### Films with (10-10) faces, calculated work function and density of states near the Fermi level

We calculated work function and density of states near the Fermi level for 10 films with (10-10) faces with PBE. VASP was used for all runs. The results are listed below. Structures were taken from an earlier relaxation with LDA.

```
crystal	crystal structure	film	work function (eV)	DOS within 0.2 eV of the Fermi level (states/eV per atom)
Sc2VN3(10-10)	P-3m1	5.2 Å	2.84	0.542
Cu3Pt3Si2Sn4(10-10)	–	11 Å, Si at the surface	4.68	0.447
MoP(10-10)	NiAs type	11.0 Å	4.74	0.486
CoRe2W(10-10)	–	9 Å, W at the surface	4.50	1.115
MnPdGe(10-10)	P-62m	10.0 Å	4.46	0.471
Cu3Pt3Ge2Sn4(10-10)	–	11 Å, Ge at the surface	4.51	0.498
CoRe3(10-10)	P6_3/mmc	4.6 Å	4.68	1.097
Cu3Pt3Sn4Pb2(10-10)	–	11 Å, Pb at the surface	3.91	0.461
NiSe(10-10)	NiAs type	9.4 Å	4.98	0.607
CuPtSn2(10-10)	–	11 Å, Sn at the surface	4.33	0.464
```

NiSe(10-10) has the largest work function in the table, at 4.98 eV. Sc2VN3(10-10) has the smallest, at 2.84 eV. Knowing the density of states near the Fermi level of a crystal here says little about its work function.